### Table of density and mean nearest-neighbour distance for crystals that contain europium

This entry holds the density and mean nearest-neighbour distance of 10 crystals that contain europium, as calculated with MACE-MPA-0 in MACE. The mean atomic mass needs no calculation, since it follows from the formula of each crystal.

\begin{tabular}{lrrrr}
\hline
crystal & structure & density (g/cm³) & mean atomic mass (u) & mean nearest-neighbour distance (Å) \\
\hline
EuCO3 & R3m & 5.33 & 42.4 & 1.549 \\
EuCo2Si2 & I4/mmm & 6.92 & 65.2 & 2.448 \\
SrEuAl6Ru4 & P6/mmm & 6.13 & 67.1 & 2.659 \\
LaEuO3 & P3m1 & 7.07 & 67.8 & 2.400 \\
NaEuGa6 & P4/mmm & 5.99 & 74.2 & 3.019 \\
EuZn2SeC & P3m1 & 6.93 & 74.7 & 2.313 \\
Eu2Al3Ga & R-3m & 5.78 & 75.8 & 3.005 \\
EuRh2Si2 & I4/mmm & 7.82 & 82.8 & 2.570 \\
EuPd2Si2 & I4/mmm & 7.71 & 84.2 & 2.609 \\
EuLuCdHg & I-4m2 & 9.82 & 160.0 & 3.276 \\
\hline
\end{tabular}

EuLuCdHg has the highest density here, at 9.82 g/cm³, and EuCO3 the lowest, at 5.33 g/cm³. On the whole, the mean atomic mass rises with the density: where the density is higher, the mean atomic mass is mostly higher too. Compare EuCo2Si2 and Eu2Al3Ga: density 6.92 g/cm³ and 5.78 g/cm³, mean atomic mass 65.2 u and 75.8 u. Here the crystal with the higher density has the lower mean atomic mass, against the trend. Density is mean atomic mass divided by volume per atom. The atoms of Eu2Al3Ga are heavier than those of EuCo2Si2, but they also occupy 21.76 Å³ each compared with 15.65 Å³. The larger volume per atom is therefore what makes Eu2Al3Ga the less dense crystal.

The calculations do not establish that each of these crystals can be made. Some of them are, for now, only on paper.